**Distance to the site's neighbours and change in volume per atom in point defects in crystals that contain silicon, calculated values**

Listed below are 11 point defects in crystals that contain silicon with their distance to the site's neighbours and change in volume per atom, all calculated in the unnamed plane-wave code with HISS.

```
crystal   crystal structure                      defect  mean distance to neighbours (Å)  change in volume (%)
Co3Si              P6_3/mmc  Ni-doped, cell of 24 atoms                           2.4196                 0.676
Si                     Cmcm  Mo-doped, cell of 36 atoms                           2.4570                 1.306
MoSi2                I4/mmm   V-doped, cell of 27 atoms                           2.5522                -0.720
Nb2Si3C5               P3m1                    16.7% Sb                           2.3913                12.670
Hf3Si2               P4/mbm                    4.17% Nb                           2.7313                -0.731
Nb5Si3             P6_3/mcm  Sb-doped, cell of 32 atoms                           2.8725                 1.624
In2Si2O7               C2/m  Ga-doped, cell of 44 atoms                           2.0114                -1.894
Zr5Si3             P6_3/mcm  Sn-doped, cell of 32 atoms                           2.9883                 1.512
Ti5Si3             P6_3/mcm  Nb-doped, cell of 48 atoms                           2.6087                 0.342
BaSi2             CdI2 type                    16.7% Sc                           3.0400                -5.477
Pt2Si                 P-62m                    5.56% Ge                           2.5427                 0.419
```

The largest distance to the site's neighbours is found for BaSi2 with 16.7% Sc and the smallest for Ga-doped In2Si2O7, with 3.0400 Å and 2.0114 Å. Across these crystals, the change in volume per atom gives no clear guide to the distance to the site's neighbours.